Below are calculated values of the density and product of resistivity and mean free path for 11 crystals of space group R-3m. The method is PBEsol, and the program is the unnamed code.

\begin{tabular}{lrr}
\hline
crystal & density (g/cm³) & resistivity × mean free path (×10⁻¹⁶ Ω m²) \\
\hline
Sc2GeTe & 5.370 & 38.6 \\
Sr2N & 3.665 & 35.6 \\
Sc2GeSe & 4.999 & 32.4 \\
Sc2PSe & 4.388 & 15.0 \\
Hf2Al3Pd & 9.034 & 14.9 \\
Al2SbP & 4.454 & 11.0 \\
TiVC2 & 5.506 & 10.4 \\
Ag2Sn & 9.512 & 9.8 \\
AgSn2 & 7.707 & 8.8 \\
TaNbC2 & 11.261 & 7.9 \\
ZrHfN2 & 10.651 & 7.3 \\
\hline
\end{tabular}

The table shows an inverse link. A higher density mostly comes with a smaller product of resistivity and mean free path. The tendency fails for Sc2GeTe and Sc2PSe. Of the two, Sc2GeTe has the higher density, with 5.370 g/cm³ against 4.388 g/cm³. But the product of resistivity and mean free path of Sc2GeTe is larger: 38.6 ×10⁻¹⁶ Ω m² against 15.0 ×10⁻¹⁶ Ω m².